For 8 crystals of three elements, the table gives the density and elastic constant C11. These are calculated values, obtained with r2SCAN in the unnamed plane-wave code.

```
crystal,structure,density (g/cm³),C11 (GPa)
NaSbO3,cubic perovskite,5.39,410.9
Ta2AsP,P-6m2,11.73,286.6
Al6SbAs5,P3m1,3.81,134.9
GaBP2,P3m1,3.75,223.2
Ga3InAs4,P3m1,5.36,124.0
TaSN,P4/nmm,9.81,328.8
AlCuSe2,I-42d,4.77,97.7
Sc2AlN3,I4/mmm,4.19,455.1
```

The elastic constant C11 spans a range from 97.7 GPa for AlCuSe2 up to 455.1 GPa for Sc2AlN3, which mark the lowest and highest values in the set. There is no clear trend linking the density to the elastic constant C11 in this set. A similar density does not guarantee a similar elastic constant C11. Compare NaSbO3 (5.39 g/cm³, 410.9 GPa) with Ga3InAs4 (5.36 g/cm³, 124.0 GPa).